## Density and volume per atom of crystals of space group Cm that contain carbon

Using VASP with PBEsol, the density and volume per atom were calculated for 10 crystals of space group Cm that contain carbon. The table shows the results.

| crystal | density (g/cm³) | volume per atom (Å³) |
|---|---|---|
| Ti3VC2N2 | 5.5 | 9.3 |
| Ti3Si3C5 | 4.3 | 10.1 |
| Hf2Ta3CN4 | 14.7 | 11.0 |
| HfTa2Nb3C6 | 11.0 | 11.2 |
| Ta3W3C5 | 15.4 | 11.3 |
| Nb4C4N | 6.8 | 11.7 |
| TaSi2C3 | 6.2 | 12.1 |
| Zr2Hf4C5N | 11.0 | 12.3 |
| La2C2SO | 4.8 | 20.3 |
| GeSn4C | 6.1 | 25.4 |

Of all the crystals listed, Ta3W3C5 has the highest density (15.4 g/cm³) and Ti3Si3C5 the lowest (4.3 g/cm³). Sorting by volume per atom does not bring the density into any recognisable order for this set. Recall that the density of a crystal equals its mean atomic mass over its volume per atom. In units of u and Å³, a factor of 1.6605 converts the result to g/cm³. A mean density of 11.8 g/cm³ is found for the 4 crystals that contain tantalum, and one of 6.4 g/cm³ for the others. The volume per atom of TaSi2C3 (12.1 Å³) is close to that of Zr2Hf4C5N (12.3 Å³). Their density, however, differs clearly: 6.2 g/cm³ for TaSi2C3, 11.0 g/cm³ for Zr2Hf4C5N.